We ran r2SCAN calculations in VASP 6.6.1 on 8 crystals of space group P6_3/mmc, and what you see in the table are the resulting formation energy and density of states near the Fermi level.

| crystal | formation energy (eV/atom) | DOS within 0.2 eV of the Fermi level (states/eV per atom) |
|---|---|---|
| Mo3Ge | 0.029 | 0.6 |
| InAu2 | -0.116 | 0.2 |
| ThCd3 | -0.192 | 0.5 |
| La2Tl | -0.411 | 1.4 |
| Hf3Pt | -0.423 | 0.9 |
| Ta2AlC | -0.612 | 0.3 |
| CsTaTe3 | -0.753 | 0.3 |
| BaTiTe3 | -1.272 | 0.4 |

Among these crystals, Mo3Ge has the highest formation energy, 0.029 eV/atom, while BaTiTe3 has the lowest, -1.272 eV/atom. Density of states near the Fermi level and formation energy don't seem to be connected in any clear way for these crystals.